10 point defects in crystals that contain iridium, each with its density of states near the Fermi level, change in volume per atom and distance to the site's neighbours. The numbers come from my r2SCAN calculations in VASP.

```
crystal	crystal structure	defect	DOS within 0.4 eV of the Fermi level (states/eV per atom)	change in volume (%)	mean distance to neighbours (Å)
Ti3IrSi4	Pm	25% Bi	0.6	15.39	2.931
Ti3Ir	Pm-3n	25% Cd	1.2	3.01	2.895
CuIrMo6	P4/mmm	16.7% W	0.8	0.28	2.789
TiIr3	Cu3Au type	Hf-doped, cell of 32 atoms	0.7	0.88	2.770
Ir	fcc	Ta-doped, cell of 27 atoms	0.8	0.71	2.709
NiPtIr2Si4	Pm	Au-doped, cell of 32 atoms	0.2	0.66	2.643
YIr2	cubic Laves	Cu-doped, cell of 24 atoms	0.6	-0.63	2.632
AlIr	CsCl type	Zn-doped, cell of 32 atoms	0.2	-0.07	2.619
Cr3Ir	Pm-3n	12.5% Ru	1.3	-0.15	2.558
TiNbIr2O8	Cmmm	N-doped, cell of 24 atoms	0.2	0.37	1.974
```

Crystals with a larger change in volume per atom mostly have a larger distance to the site's neighbours too. One exception: N-doped TiNbIr2O8 has a larger change in volume per atom than Cu-doped YIr2, 0.37 % against -0.63 %, but its distance to the site's neighbours is smaller, 1.974 Å against 2.632 Å. Of all entries, Ti3IrSi4 with 25% Bi has the largest distance to the site's neighbours (2.931 Å) and N-doped TiNbIr2O8 the smallest (1.974 Å).